# Point defects in crystals that contain barium: defect formation energy and maximum shift of a host atom

The table lists the defect formation energy and maximum shift of a host atom of 8 point defects in crystals that contain barium. The values were calculated with PBE in Quantum ESPRESSO 7.5.

```
crystal    crystal structure                                                                 defect  defect formation energy (eV)  max. shift of a host atom (Å)
BaSrF4                  R-3m                                    Sr-on-Ba antisite, cell of 24 atoms                         -0.14                          0.095
BaCd2Sb2               P-3m1                                           Cd vacancy, cell of 29 atoms                          1.65                          0.109
BaPdF4                I4/mcm                                           Pd vacancy, cell of 23 atoms                          1.77                          2.946
Ba2ZrHfO6             P4/mmm                    O vacancy (next to 1 Hf and 1 Zr), cell of 29 atoms                          6.50                          0.080
Ba2ZrO4               I4/mmm                                           Ba vacancy, cell of 34 atoms                          7.43                          0.278
BaSrTi2O6               P4mm                                           Ba vacancy, cell of 39 atoms                          8.28                          0.073
BaSnO3                  Cmmm  Ba vacancy, −1.2% biaxial strain in the (110) plane, cell of 29 atoms                          8.56                          0.132
BaF2                fluorite                                           Ba vacancy, cell of 23 atoms                         13.28                          0.307
```

Of the crystals in the table, the Ba vacancy in BaF2 has the highest defect formation energy, at 13.28 eV. The Sr-on-Ba antisite in BaSrF4 has the lowest, at -0.14 eV. In this table, the maximum shift of a host atom and the defect formation energy show no clear relation. The defects are neutral. Their energies are for atoms exchanged with the pure elements.